The quasiparticle mass enhancement, maximum lasting d-shell moment and Sommerfeld coefficient of crystals that contain palladium from calculation

For 9 crystals that contain palladium, the quasiparticle mass enhancement, maximum lasting d-shell moment and Sommerfeld coefficient were computed at the PBEsol+DMFT level with w2dynamics 1.1.5 on the bands of Quantum ESPRESSO 7.5. The values are given in the table. The calculations were carried out on structures relaxed with r2SCAN. DMFT describes the paramagnet at 600 K. The column for mean atomic mass followed from the composition alone and did not depend on the calculations.

\begin{tabular}{lrrrrr}
\hline
crystal & structure & mass enhancement & max. lasting moment of a d shell (μB) & Sommerfeld coefficient γ (mJ/(K²·mol of atoms)) & mean atomic mass (u) \\
\hline
Au3Pd & I4/mmm & 1.01 & 0.01 & 0.682 & 174.33 \\
Pd3Sn & I4/mmm & 1.03 & 0.02 & 0.711 & 109.49 \\
InAu2Pd & I-4m2 & 1.01 & 0.01 & 0.858 & 153.79 \\
Pd3Se2 & R32 & 1.08 & 0.03 & 1.022 & 95.44 \\
Pd3Sn7 & Im-3m & 1.01 & 0.00 & 1.159 & 115.02 \\
Al5CoPd3 & Imm2 & 1.26 & 0.30 & 1.381 & 57.01 \\
AuPd & CsCl type & 1.05 & 0.04 & 1.456 & 151.69 \\
TaPd & P4/mmm & 1.01 & 0.00 & 1.768 & 143.69 \\
TaPd & CsCl type & 1.02 & 0.03 & 2.818 & 143.69 \\
\hline
\end{tabular}

The maximum lasting d-shell moment tended to rise with the quasiparticle mass enhancement. The tendency did not hold for Pd3Sn compared with TaPd (CsCl type): with a larger quasiparticle mass enhancement (1.03 against 1.02), Pd3Sn had a smaller maximum lasting d-shell moment, 0.02 μB against 0.03 μB.